## Minimum direct gaps of crystals of space group R-3 that contain oxygen

For 7 crystals of space group R-3 that contain oxygen, the minimum direct gaps given below were obtained from PBE calculations carried out in FLEUR MaX-R8.1. The crystal structures used here had previously been relaxed with PBEsol. The mean atomic mass is not a result of the calculations but follows directly from the chemical formula.

```
crystal,minimum direct gap (eV),mean atomic mass (u)
Ba2LaSbO6,4.2,63
MgTiBi2O6,2.5,59
TaNbAg2O6,1.6,59
CdSnO3,1.3,56
La2TiZnO6,3.1,49
Ti3SiO8,2.1,25
Li8SnO6,4.2,18
```

A comparison of the mean atomic mass and minimum direct gap columns reveals no consistent trend.